### Elastic constant C11, elastic constant C44 and maximum zone-centre phonon frequency without LO shift for a set of crystals of space group I4/mmm

Using the unnamed code with PBEsol, the elastic constant C11, elastic constant C44 and maximum zone-centre phonon frequency without LO shift were calculated for 10 crystals of space group I4/mmm, and the table below gives the values.

| crystal | C11 (GPa) | C44 (GPa) | max. phonon at Γ, no LO shift (cm⁻¹) |
|---|---|---|---|
| HfTa3C4 | 712 | 183.79 | 652.24 |
| Zr3HfN4 | 597 | 122.84 | 511.25 |
| Ta2Nb3CN4 | 548 | 100.38 | 704.87 |
| VRh8 | 533 | 209.75 | 250.58 |
| NiAgRu2 | 344 | 115.22 | 244.78 |
| Nb5W2 | 338 | 41.53 | 240.98 |
| NbAl3 | 258 | 109.63 | 359.57 |
| ScPd7As2 | 219 | 68.31 | 239.21 |
| TiAl3 | 202 | 98.05 | 350.21 |
| Ba3Bi2O6 | 171 | 16.10 | 558.74 |

A tendency can be seen for the elastic constant C44 to be higher in crystals whose elastic constant C11 is higher. For Zr3HfN4 and VRh8 the tendency does not hold. With 597 GPa, the elastic constant C11 of Zr3HfN4 is higher than the 533 GPa of VRh8, yet its elastic constant C44, 122.84 GPa, is lower than 209.75 GPa. In the comparison of Ta2Nb3CN4 with NiAgRu2, the tendency is broken once more. Here Ta2Nb3CN4 has the higher elastic constant C11 of the two, at 548 GPa against 344 GPa, whereas its elastic constant C44 of 100.38 GPa is lower than the 115.22 GPa of NiAgRu2.